Crystals that contain silicon: calculated Young's modulus, transverse speed of sound, elastic constant C12 and elastic constant C11

Using MACE-MPA-0 within MACE, we calculated the Young's modulus, transverse speed of sound, elastic constant C12 and elastic constant C11 of 11 crystals that contain silicon. The results are collected in the table.

| crystal | structure | Young's modulus (GPa) | transverse speed of sound (km/s) | C12 (GPa) | C11 (GPa) |
|---|---|---|---|---|---|
| Lu2Si3N4O3 | P-42_1m | 215 | 3.6 | 115 | 279 |
| MoSi2 | P6_222 | 427 | 5.3 | 109 | 482 |
| Si9Ge | R3m | 121 | 4.3 | 53 | 160 |
| TiNiSi | P-62m | 202 | 3.7 | 101 | 242 |
| Ti3Ni3SiGe2 | P-6 | 191 | 3.3 | 94 | 221 |
| TiNi4SiO8 | F-43m | 197 | 3.8 | 120 | 280 |
| MgSiAs2 | P3m1 | 33 | 1.9 | 38 | 52 |
| SiGe6O8 | F-43m | 56 | 2.3 | 41 | 67 |
| HfTiTa2Si4 | R3m | 175 | 2.9 | 51 | 207 |
| TiCo6Si3Ge3 | P3m1 | 240 | 3.6 | 116 | 293 |
| Mn3Si | P6_3/mmc | 88 | 2.1 | 172 | 200 |

Among the crystals considered, MoSi2 has the highest transverse speed of sound (5.3 km/s), while MgSiAs2 has the lowest (1.9 km/s). With some exceptions, the crystals with a higher Young's modulus also show a higher transverse speed of sound. This tendency is not without exceptions. Although Lu2Si3N4O3 has the higher Young's modulus (215 GPa against 121 GPa for Si9Ge), its transverse speed of sound of 3.6 km/s is lower than that of Si9Ge, 4.3 km/s.